Results for point defects in crystals that contain nitrogen: maximum atomic spin moment, change in volume per atom and gap between filled and empty levels

Calculated with r2SCAN in VASP, the maximum atomic spin moment, change in volume per atom and gap between filled and empty levels of 7 point defects in crystals that contain nitrogen are collected in the table below.

| crystal | crystal structure | defect | max. spin moment of an atom (μB) | change in volume (%) | gap between filled and empty levels (eV) |
|---|---|---|---|---|---|
| NaNO3 | R-3c | Hg-doped, cell of 40 atoms | 0.41 | 3.8 | 0.46 |
| Mg2PN3 | Cmc2_1 | In-doped, cell of 48 atoms | 0.25 | 1.9 | 0.43 |
| Sr2ZnN2 | I4/mmm | Bi-doped, cell of 25 atoms | 0.26 | -0.8 | 0.41 |
| Si3Ge2SnN8 | C2 | In-doped, cell of 28 atoms | 0.40 | 4.7 | 0.28 |
| GaN | wurtzite | Na-doped, cell of 36 atoms | 0.30 | 2.0 | 0.00 |
| Si5GeN8 | I-4 | 20% Al | 0.11 | 3.1 | 0.00 |
| MgTiN2 | Pnma | 25% V | 0.79 | -1.4 | 0.00 |

There is no clear link between change in volume per atom and gap between filled and empty levels among these crystals.